Calculated volume per atom and density, crystals of space group C2/m

The table covers 11 crystals of space group C2/m. Their volume per atom and density were not measured but calculated, using rVV10 as implemented in the unnamed plane-wave code. The mean atomic mass in the table was not a result of the calculations but followed from the formula.

```
crystal	volume per atom (Å³)	mean atomic mass (u)	density (g/cm³)
AlSe	26.53	53.0	3.3
SiSeBr2	27.02	66.7	4.1
FePTe3	25.56	93.9	6.1
B4PN3	11.13	14.5	2.2
CoC2S2N2	15.29	25.0	2.7
InSe	27.90	96.9	5.8
C11F7	12.16	14.7	2.0
PtSn2Se2S4	23.35	79.9	5.7
GaSe	25.56	74.3	4.8
TiMoS4	18.81	45.3	4.0
ScB2N3	9.15	18.1	3.3
```

Where the density was higher, the mean atomic mass was mostly higher too. An example that did not follow was FePTe3 against InSe. The density was 6.1 g/cm³ for FePTe3 and 5.8 g/cm³ for InSe, yet the mean atomic mass of FePTe3 (93.9 u) was lower than that of InSe (96.9 u).

InSe is the less dense of the two although its atoms are heavier. The reason is that they take up more room, with a volume per atom of 27.90 Å³ against 25.56 Å³ for FePTe3. For the series AlSe 3.3 g/cm³, GaSe 4.8 g/cm³, InSe 5.8 g/cm³, where one element was replaced by the next heavier one in its group each time, the density rose throughout.